For 9 crystals of two elements, the maximum atomic spin moments were calculated with r2SCAN using VASP 6.6.1, and the results are given below. The crystal structures were relaxed beforehand with a different method, PBEsol. Values of mean atomic mass follow from each formula and are not outputs of the calculations.

\begin{tabular}{lrrr}
\hline
crystal & structure & mean atomic mass (u) & max. spin moment of an atom (μB) \\
\hline
FeCo2 & CdI2 type & 58 & 2.712 \\
CoNi & P4/mmm & 59 & 1.916 \\
Pr2O3 & P-3m1 & 66 & 1.842 \\
Dy2O3 & P-3m1 & 75 & 4.833 \\
FeMo & Cmmm & 76 & 2.540 \\
GdO & zinc blende & 87 & 6.845 \\
In4Mo & Immm & 111 & 1.626 \\
EuAg5 & P6/mmm & 115 & 6.577 \\
AgIr & P4/mmm & 150 & 0.931 \\
\hline
\end{tabular}

Sorting by mean atomic mass gives no clear order in maximum atomic spin moment. Of all entries, GdO has the largest maximum atomic spin moment, 6.845 μB, and AgIr the smallest, 0.931 μB.